A data brief on films with (001) faces: work function and density of states near the Fermi level

The work function and density of states near the Fermi level shown for the following 9 films with (001) faces were obtained by calculation, with BLYP as the method and SIESTA as the code. Structural relaxation was done beforehand, with r2SCAN.

```
crystal	crystal structure	film	work function (eV)	DOS within 0.2 eV of the Fermi level (states/eV per atom)
Ti2N(001)	rutile	7.5 Å	2.26	1.048
Sr2AlO4(001)	I4/mmm	12.4 Å	3.46	1.079
Nb4O5(001)	P4_2/nmc	7.2 Å	3.51	0.279
ScC(001)	rock salt	13.9 Å	3.77	0.790
V3Cu2(001)	I4/mmm	6.9 Å	3.88	1.319
Rh2WO6(001)	P4_2/mnm	13.5 Å	4.05	0.436
NiSi(001)	P2_13	6.7 Å	4.12	0.365
RhRu2(001)	C2/m	18.4 Å	4.40	1.121
Ni3Se4(001)	C2/m	5.3 Å	4.92	0.819
```

No clear trend links the work function to the density of states near the Fermi level in the data shown. For Sr2AlO4(001) and Nb4O5(001), the work function is almost the same (3.46 eV against 3.51 eV), whereas the density of states near the Fermi level differs clearly (1.079 states/eV per atom against 0.279 states/eV per atom).